This table holds the band gaps of 6 crystals that contain yttrium. The numbers come from PBEsol+SOC calculations run in GPAW. Before these calculations, the structures were relaxed with a different method, r2SCAN. The column with mean atomic mass is not a result of the calculations. It follows directly from the formula.

```
crystal,structure,band gap (eV),mean atomic mass (u)
YRh2Si2,I4/mmm,0.000,70.18
LaYN2,P4/mmm,0.000,63.96
YAgTe2,P-42_1m,0.623,112.99
YGaN2,P3m1,0.878,46.66
YGa2InN4,I-4,1.278,49.90
YScGa2N4,I-4,2.439,41.17
```

The mean band gap is 1.532 eV for the 3 crystals that contain gallium. It is 0.208 eV for the remaining crystals. Compare the mean atomic mass and band gap columns. Mostly, where the mean atomic mass is higher, the band gap is smaller. Take YAgTe2 and LaYN2. The mean atomic mass of YAgTe2 is higher (112.99 u vs. 63.96 u), but its band gap is larger (0.623 eV vs. 0.000 eV). This goes against the trend.